### Crystals that contain oxygen: elastic constant C13, minimum optical phonon frequency, volume per atom and Young's modulus

Here we look at 10 crystals that contain oxygen. Their elastic constant C13, minimum optical phonon frequency, volume per atom and Young's modulus were calculated with PET-OMat-S, using UPET 0.3.1, and are collected in the table.

| crystal | structure | C13 (GPa) | min. optical phonon at Γ (cm⁻¹) | volume per atom (Å³) | Young's modulus (GPa) |
|---|---|---|---|---|---|
| Sr3VMnO8 | R3m | 56.92 | −80 | 14.47 | 81.87 |
| PrVSO2 | P4/mmm | 35.87 | −199 | 15.31 | 143.77 |
| ScTi2BiO6 | R3 | 119.92 | 71 | 11.96 | 138.08 |
| Cr2BiPO6 | R3 | 42.29 | 113 | 12.82 | 85.00 |
| La2TiGaO6 | P4/mmm | 114.53 | −26 | 12.23 | 193.09 |
| KAlC2O6 | R-3 | 32.88 | 125 | 11.87 | 93.36 |
| WTeO2 | P4/mmm | 19.34 | −71 | 20.98 | 139.31 |
| Zn2CdCuO4 | P3m1 | 91.75 | 46 | 13.29 | 76.78 |
| Li8TaO6 | R-3 | 62.19 | 183 | 8.86 | 135.33 |
| La2AlCoO6 | P4/mmm | 105.59 | 77 | 11.09 | 279.64 |

If we order the crystals by minimum optical phonon frequency, the volume per atom mostly falls along the list. A case that runs against it is Cr2BiPO6, whose minimum optical phonon frequency of 113 cm⁻¹ exceeds the 71 cm⁻¹ of ScTi2BiO6, while its volume per atom of 12.82 Å³ is larger than the value for ScTi2BiO6, 11.96 Å³. The volume per atom ranges from 8.86 Å³ for Li8TaO6 up to 20.98 Å³ for WTeO2.

The table reports imaginary phonon frequencies as negative numbers. When such a negative frequency appears, we conclude that the structure, as set up here, is not stable.